Computed lattice parameter b, density and volume per atom of crystals of space group Immm that contain silicon

Calculations with PW91 in SIESTA gave lattice parameter b, density and volume per atom for 7 crystals of space group Immm that contain silicon. The table collects the results.

| crystal | b (Å) | density (g/cm³) | volume per atom (Å³) |
|---|---|---|---|
| ZrCo2Si6 | 6.79 | 4.8 | 14.615 |
| Co2PdSi6 | 5.71 | 5.1 | 14.111 |
| Co2PtSi6 | 5.69 | 6.3 | 14.171 |
| Co2RuSi6 | 5.66 | 5.2 | 13.806 |
| Co2IrSi6 | 5.63 | 6.3 | 13.927 |
| CoNi4Si10 | 5.43 | 4.7 | 13.450 |
| Co2NiSi6 | 5.40 | 4.9 | 13.105 |

Crystals with a larger volume per atom mostly have a larger lattice parameter b as well. The rule has exceptions. The tendency fails for Co2PtSi6 and Co2PdSi6. The volume per atom is 14.171 Å³ for Co2PtSi6 and 14.111 Å³ for Co2PdSi6. The lattice parameter b is 5.69 Å for Co2PtSi6 and 5.71 Å for Co2PdSi6, so that of Co2PtSi6 is smaller. The volume per atom ranges from 13.105 Å³ for Co2NiSi6 to 14.615 Å³ for ZrCo2Si6. The series Co2NiSi6 13.105 Å³, Co2PdSi6 14.111 Å³, Co2PtSi6 14.171 Å³ differs in one element only, taken from one group. Each step down raises the volume per atom.